Films that contain oxygen: density of states near the Fermi level and work function

Given below: density of states near the Fermi level and work function of 9 films that contain oxygen. All values were calculated with LDA, using VASP 6.6.1. Before these calculations, the structures had been relaxed with r2SCAN.

```
crystal,crystal structure,film,DOS within 0.2 eV of the Fermi level (states/eV per atom),work function (eV)
IrO2(110),Pa-3,8.6 Å,0.676,5.6
Ba2IrO4(001),I4/mmm,6.6 Å,0.549,2.4
Pt3O4(111),Pm-3n,6.4 Å,0.861,5.9
Ba2PdO3(001),Immm,13.2 Å,0.159,2.6
Ba2CuO3(100),Immm,9.4 Å,0.272,2.9
Ba2MoO4(001),I4/mmm,6.7 Å,0.548,1.4
Sr2CrO4(001),I4/mmm,12.6 Å,0.410,2.7
CuO(101),P4_2/mmc,10.1 Å,0.620,5.8
RuO2(001),rutile,6.2 Å,0.589,4.9
```

Of all entries, Pt3O4(111) has the largest work function and Ba2MoO4(001) the smallest: 5.9 eV and 1.4 eV. In most cases, the crystal with the larger work function also has the higher density of states near the Fermi level. This does not hold for Ba2CuO3(100) and Ba2IrO4(001). The work function of Ba2CuO3(100), 2.9 eV, exceeds the 2.4 eV of Ba2IrO4(001), but the density of states near the Fermi level of Ba2CuO3(100) is lower: 0.272 states/eV per atom against 0.549 states/eV per atom. A further counterexample is Ba2PdO3(001) compared with Ba2MoO4(001). Its work function is larger (2.6 eV against 1.4 eV), and its density of states near the Fermi level is nevertheless lower (0.159 states/eV per atom against 0.548 states/eV per atom).